**Table of density, mean nearest-neighbour distance and formation energy, crystals that contain niobium**

Below are density, mean nearest-neighbour distance and formation energy of 8 crystals that contain niobium. The values come from r2SCAN calculations run in VASP.

| crystal | density (g/cm³) | mean nearest-neighbour distance (Å) | formation energy (eV/atom) |
|---|---|---|---|
| NbRu6Mo (P4/mmm) | 11.535 | 2.700 | -0.079 |
| ZrNbSiGe (Pmmm) | 6.773 | 2.682 | -0.413 |
| HfNb5B4 (P4/m) | 8.818 | 2.224 | -0.667 |
| Nb3AsP2 (Fdd2) | 6.983 | 2.553 | -0.990 |
| Ta2Nb2N5 (Cm) | 10.128 | 2.108 | -1.297 |
| Ti2TaNbV2N6 (C2) | 7.927 | 2.086 | -1.431 |
| Zr4NbN5 (R-3m) | 7.439 | 2.268 | -1.824 |
| ZrNb3O8 (Cmmm) | 6.602 | 2.154 | -2.867 |

Mean nearest-neighbour distance is largest for NbRu6Mo, at 2.700 Å, and smallest for Ti2TaNbV2N6, at 2.086 Å. Mean nearest-neighbour distance and formation energy tend to rise together: where mean nearest-neighbour distance is larger, formation energy is usually higher. Zr4NbN5 and Ta2Nb2N5 break the pattern. Mean nearest-neighbour distance: 2.268 Å for Zr4NbN5, 2.108 Å for Ta2Nb2N5. Formation energy: -1.824 eV/atom for Zr4NbN5, -1.297 eV/atom for Ta2Nb2N5, so the formation energy of Zr4NbN5 is lower.